Using VASP 6.6.1 with LAK, I obtained effective electron mass and minimum direct gap for 8 crystals of space group Fm-3m. These are listed in the table. For the structures, I used those obtained earlier by relaxation with r2SCAN.

| crystal | electron mass (mₑ) | minimum direct gap (eV) |
|---|---|---|
| K2GeBr6 | 0.336 | 1.15 |
| BaSrHf2O6 | 0.495 | 4.49 |
| K3InCl6 | 0.478 | 4.65 |
| Na2AgSbBr6 | 0.289 | 2.39 |
| Li2AgSbBr6 | 0.289 | 2.39 |
| K2AuSbCl6 | 0.281 | 1.85 |
| Cs2AgSbBr6 | 0.290 | 2.40 |
| K2InAuCl6 | 0.251 | 0.33 |

The minimum direct gap and the effective electron mass tend to rise together: a larger minimum direct gap usually comes with a larger effective electron mass. This does not hold for Na2AgSbBr6 and K2GeBr6. Although Na2AgSbBr6 has the larger minimum direct gap (2.39 eV against 1.15 eV), its effective electron mass of 0.289 mₑ is smaller than that of K2GeBr6, 0.336 mₑ. The largest effective electron mass in the table belongs to BaSrHf2O6 (0.495 mₑ), the smallest to K2InAuCl6 (0.251 mₑ).